**Volume per atom, density and band gap of crystals that contain magnesium**

Listed here are 10 crystals that contain magnesium with their volume per atom, density and band gap, calculated with LDA in GPAW 26.7.0. Unlike the other columns, the mean atomic mass comes from the formula, not from the calculations.

```
crystal   structure  mean atomic mass (u)  volume per atom (Å³)  density (g/cm³)  band gap (eV)
LiMg      CsCl type                 15.62                  19.0            1.369           0.00
LiMg2      P6_3/mmc                 18.52                  20.4            1.508           0.00
MgC2         rutile                 16.11                  12.2            2.199           2.25
MgC2         I4/mmm                 16.11                  11.5            2.321           1.15
Mg2AsCl         R3m                 39.75                  24.8            2.662           0.00
SrMg2Sb2      P-3m1                 75.95                  28.6            4.414           0.84
MgZnO2        P-6m2                 30.42                  10.7            4.710           1.33
MgSn           R-3m                 71.51                  22.8            5.219           0.00
MgZn3O4       P-4m2                 35.56                  11.3            5.238           1.27
Mg2AgAu      P4/mmm                 88.36                  16.8            8.751           0.00
```

There is a tendency for the volume per atom to decrease as the band gap increases. SrMg2Sb2 and LiMg go against this tendency. The band gap of SrMg2Sb2 is larger (0.84 eV against 0.00 eV), yet its volume per atom is larger (28.6 Å³ against 19.0 Å³). LDA usually gives band gaps smaller than those measured.